Calculations with BLYP in VASP were carried out for 10 films with (11-20) faces, and the resulting electron affinity, ionisation energy and minimum direct gap are collected in the table. The structures used were not relaxed with the present method but had been relaxed earlier with PBE.

```
crystal          crystal structure             film  electron affinity (eV)  ionisation energy (eV)  minimum direct gap (eV)
CaCd2As2(11-20)              P-3m1            6.7 Å                   4.005                   4.179                     0.17
SiGe5(11-20)                  P3m1  8.1 Å, H-capped                   3.338                   4.355                     1.33
SnPbTe2(11-20)                R-3m            9.2 Å                   3.635                   4.394                     0.82
CdPbTe2(11-20)                R-3m            9.0 Å                   3.853                   4.580                     1.22
Pb5SeS4(11-20)                R-3m            4.3 Å                   2.908                   4.585                     1.68
InAuTe2(11-20)                 R3m            9.3 Å                   4.076                   4.807                     0.73
GaCuAsBr(11-20)                R3m            8.1 Å                   3.687                   4.989                     1.30
CdTe(11-20)               wurtzite           11.7 Å                   3.776                   5.133                     1.36
MgSnAs2(11-20)                 R3m            4.3 Å                   3.905                   5.136                     1.29
MgZnO2(11-20)                 P3m1            9.9 Å                   3.490                   5.633                     2.14
```

A larger minimum direct gap mostly goes together with a smaller electron affinity in this table. Exceptions exist, such as CdTe(11-20) compared with SnPbTe2(11-20). The minimum direct gap of CdTe(11-20) (1.36 eV) is larger than that of SnPbTe2(11-20) (0.82 eV), but its electron affinity (3.776 eV) is larger than 3.635 eV. The smallest minimum direct gap is obtained for CaCd2As2(11-20) (0.17 eV) and the largest minimum direct gap for MgZnO2(11-20) (2.14 eV).